We computed the maximum zone-centre phonon frequency without LO shift and mean nearest-neighbour distance of 9 crystals of two elements with SevenNet-0 in SevenNet. The values are listed below. The column with the mean atomic mass contains no calculated values. These follow from the formula of each crystal.

```
crystal   structure  max. phonon at Γ, no LO shift (cm⁻¹)  mean nearest-neighbour distance (Å)  mean atomic mass (u)
La3Au4          R-3                                 102.2                                3.067                   172
Ag3Pt    Cu3Au type                                 167.7                                2.902                   130
CoO       rock salt                                 182.7                                2.143                    37
GaSb       wurtzite                                 183.0                                2.691                    96
Ge9Sn           R3m                                 204.4                                2.509                    77
NbP         WC type                                 261.6                                2.555                    62
Si5Ge         I-4m2                                 399.1                                2.376                    36
GaN        wurtzite                                 633.0                                1.965                    42
TiO2         rutile                                 743.1                                1.963                    27
```

In most cases, a larger mean nearest-neighbour distance goes together with a higher mean atomic mass. The trend does not hold for Si5Ge and GaN. Although Si5Ge has the larger mean nearest-neighbour distance of the two (2.376 Å against 1.965 Å), its mean atomic mass is lower than that of GaN (36 u against 42 u). Among the crystals in the table, La3Au4 has the largest mean nearest-neighbour distance (3.067 Å) and TiO2 has the smallest mean nearest-neighbour distance (1.963 Å).